The table below lists the minimum direct gap and ionisation energy of 8 films that contain phosphorus, as calculated with PW91 in SIESTA 5.4.2. Prior to these calculations, PBEsol had been used to relax the crystal structures.

```
crystal          crystal structure    film  minimum direct gap (eV)  ionisation energy (eV)
In2SbP(11-20)                 P3m1   8.7 Å                      1.2                    4.87
Al2PN(11-20)                  P3m1   3.5 Å                      2.7                    5.66
AlIn2P3(100)                 I-4m2   6.1 Å                      0.8                    5.18
AlGa2P2N(100)                 Imm2   7.2 Å                      0.5                    4.96
Li3PS4(100)                  I-42m   8.3 Å                      2.1                    5.50
Ga2In2As3P(010)                 Cm   6.2 Å                      0.6                    5.01
K4ZnAsP(11-20)                 R3m  14.1 Å                      0.6                    2.37
Pb2P2S7(001)                    C2  21.8 Å                      2.1                    5.70
```

The largest minimum direct gap in the table was that of Al2PN(11-20) (2.7 eV), and the smallest was that of AlGa2P2N(100) (0.5 eV). A higher ionisation energy was usually found in the crystals whose minimum direct gap was larger. One exception was In2SbP(11-20), whose minimum direct gap of 1.2 eV was larger than the 0.6 eV of Ga2In2As3P(010), while its ionisation energy, 4.87 eV, was lower than that of Ga2In2As3P(010), 5.01 eV. A mean minimum direct gap of 0.9 eV was found for the 3 crystals that contain indium, against 1.6 eV for the rest.